Here are 12 crystals of space group R3 with their minimum direct gap, volume per atom and formation energy, all calculated with PBE in SIESTA.

```
crystal    minimum direct gap (eV)  volume per atom (Å³)  formation energy (eV/atom)
TiCdSb2S6                     0.93                 23.39                     -0.6988
CaTiSb2S6                     0.90                 24.21                     -1.0097
LiTi2SbS6                     0.77                 20.45                     -1.1311
LuAl2GaS6                     1.79                 19.65                     -1.2392
TiZn2SnO6                     2.43                 11.34                     -2.0592
ScGa3O6                       3.00                 10.67                     -2.2100
ScAlIn2O6                     2.26                 11.69                     -2.3892
LiNbWO6                       2.69                 12.13                     -2.4171
LiTa2AgO6                     2.42                 11.86                     -2.4665
LaScAl2O6                     4.44                 10.74                     -3.2441
LuScAl2O6                     4.81                 10.28                     -3.2501
LuSc2AlO6                     4.40                 11.59                     -3.3626
```

- On the whole, the volume per atom falls as the minimum direct gap rises: where the minimum direct gap is larger, the volume per atom tends to be smaller.
- Compare LiNbWO6 with ScAlIn2O6. The minimum direct gap is 2.69 eV for LiNbWO6 and 2.26 eV for ScAlIn2O6. The volume per atom is 12.13 Å³ and 11.69 Å³. So LiNbWO6 has the larger minimum direct gap and yet the larger volume per atom.
- CaTiSb2S6 has the largest volume per atom in the table, 24.21 Å³, and LuScAl2O6 the smallest, 10.28 Å³.
- Averaged over the crystals that contain sulfur, 4 in all, the volume per atom is 21.93 Å³. For the rest it is 11.29 Å³.